Each row of the table is one of 11 copper vacancies, and the columns give the maximum shift of a host atom and outward shift of the neighbours. These values were obtained by calculation with EAM in LAMMPS 22 Jul 2025.

```
crystal	crystal structure	defect	max. shift of a host atom (Å)	mean outward shift of neighbours (Å)
AlNiCuAg	F-43m	Cu vacancy, cell of 31 atoms	0.4	-0.17
AlCu	C2/m	Cu vacancy (site 1 of 3), cell of 29 atoms	0.2	-0.06
Al6Cu	C2/m	Cu vacancy, cell of 34 atoms	0.1	-0.03
CoCuPt2	Pmmm	Cu vacancy, cell of 31 atoms	0.1	-0.04
Al7Cu	R-3m	Cu vacancy, cell of 31 atoms	0.1	-0.03
ZrCu5	F-43m	Cu vacancy (16-fold site), cell of 23 atoms	0.0	0.02
Al2Cu	antifluorite	Cu vacancy, cell of 47 atoms	0.1	-0.09
Al6CuPt	P4/mmm	Cu vacancy, cell of 31 atoms	0.1	-0.04
Cu	I4/mmm	Cu vacancy, −0.8% biaxial strain in the (001) plane, cell of 26 atoms	0.0	-0.03
Cu3Au	Cu3Au type	Cu vacancy, cell of 31 atoms	0.1	-0.01
CuAu3	Cu3Au type	Cu vacancy, cell of 31 atoms	0.0	-0.01
```

For outward shift of the neighbours, the table runs from −0.17 Å for the Cu vacancy in AlNiCuAg up to 0.02 Å for the Cu vacancy in ZrCu5. A crystal with a larger outward shift of the neighbours will, more often than not, have a smaller maximum shift of a host atom. The trend breaks for the Cu vacancy in Cu3Au and the Cu vacancy in Cu: the Cu vacancy in Cu3Au has a larger outward shift of the neighbours (−0.01 Å, against −0.03 Å for the Cu vacancy in Cu), but the maximum shift of a host atom of the Cu vacancy in Cu3Au is larger, at 0.1 Å against 0.0 Å. If we take only the crystals that contain aluminium, there are 6 of them, and their mean outward shift of the neighbours is −0.07 Å. The remaining ones come to −0.01 Å.